The elastic constant C44 and longitudinal speed of sound of 9 crystals of space group P-43m were calculated with WC in SIESTA and are gathered in the table that follows.

| crystal | C44 (GPa) | longitudinal speed of sound (km/s) |
|---|---|---|
| Ga4As3P | 55.62 | 5.124 |
| Si3As4 | 52.95 | 5.387 |
| Ga4Sb3P | 41.41 | 4.365 |
| ZnCd3S4 | 29.38 | 4.513 |
| ZnCd3Se4 | 25.10 | 3.845 |
| ZnCd3Te4 | 17.95 | 3.310 |
| Hg3PbTe4 | 8.92 | 2.770 |
| Cd3PbTe4 | 1.87 | 2.768 |
| Zn3PbTe4 | 0.59 | 2.857 |

The longitudinal speed of sound ranges from 2.768 km/s for Cd3PbTe4 to 5.387 km/s for Si3As4. On the whole, the elastic constant C44 follows the longitudinal speed of sound. Where the longitudinal speed of sound is higher, the elastic constant C44 is usually higher too.

Compare Si3As4 with Ga4As3P. The former has the higher longitudinal speed of sound, 5.387 km/s against 5.124 km/s, but its elastic constant C44 is lower, 52.95 GPa against 55.62 GPa. Replacing one element by the next one down its group does not change the longitudinal speed of sound in a single direction: Zn3PbTe4 2.857 km/s, Cd3PbTe4 2.768 km/s, Hg3PbTe4 2.770 km/s.